Here we collect 9 crystals that contain carbon and list their mean nearest-neighbour distance and longitudinal speed of sound. All values were calculated with MACE-MPA-0+D3(BJ), using MACE.

| crystal | structure | mean nearest-neighbour distance (Å) | longitudinal speed of sound (km/s) |
|---|---|---|---|
| Ge2CO6 | C2 | 1.5579 | 5.8 |
| Ti2CO6 | C2 | 1.5782 | 4.4 |
| Al2AsCNO | R-3m | 1.9645 | 8.0 |
| GeC | zinc blende | 1.9893 | 7.5 |
| Si3SnC4 | P-43m | 1.9352 | 8.6 |
| GeSiC2 | P-4m2 | 1.9209 | 9.0 |
| Zn5TeC2 | P-62m | 2.1010 | 3.8 |
| SiSnC2 | P-4m2 | 1.9813 | 7.0 |
| Al2InSi3C3N3 | P31m | 1.8614 | 9.1 |

The largest mean nearest-neighbour distance in the table belongs to Zn5TeC2, at 2.1010 Å, and the smallest to Ge2CO6, at 1.5579 Å. Knowing the mean nearest-neighbour distance of a crystal here tells you little about its longitudinal speed of sound.